The table lists the lattice parameter a and Young's modulus of 11 crystals of the CsCl type. All values were calculated with PET-MAD-S 1.6 in UPET 0.3.1.

| crystal | a (Å) | Young's modulus (GPa) |
|---|---|---|
| RuSi | 2.91 | 325.5 |
| AlIr | 3.00 | 296.0 |
| WMo | 3.17 | 252.1 |
| HfRu | 3.24 | 217.0 |
| ZrOs | 3.27 | 196.8 |
| MgNi | 3.01 | 82.7 |
| LuAg | 3.52 | 80.8 |
| CaCd | 3.81 | 50.5 |
| CdAu | 3.35 | 38.3 |
| LiMg | 3.43 | 38.1 |
| LaCd | 3.92 | 29.3 |

The Young's modulus and the lattice parameter a tend to move in opposite directions. A crystal with a higher Young's modulus usually has a smaller lattice parameter a. HfRu does not fit the trend when compared with MgNi. It has the higher Young's modulus of the two (217.0 GPa and 82.7 GPa). However, its lattice parameter a is larger (3.24 Å and 3.01 Å).

Of the crystals in the table, 3 contain cadmium. On average, their Young's modulus is 39.4 GPa. For the remaining ones it is 186.1 GPa. RuSi has the highest Young's modulus in the table, at 325.5 GPa. LaCd has the lowest Young's modulus, at 29.3 GPa.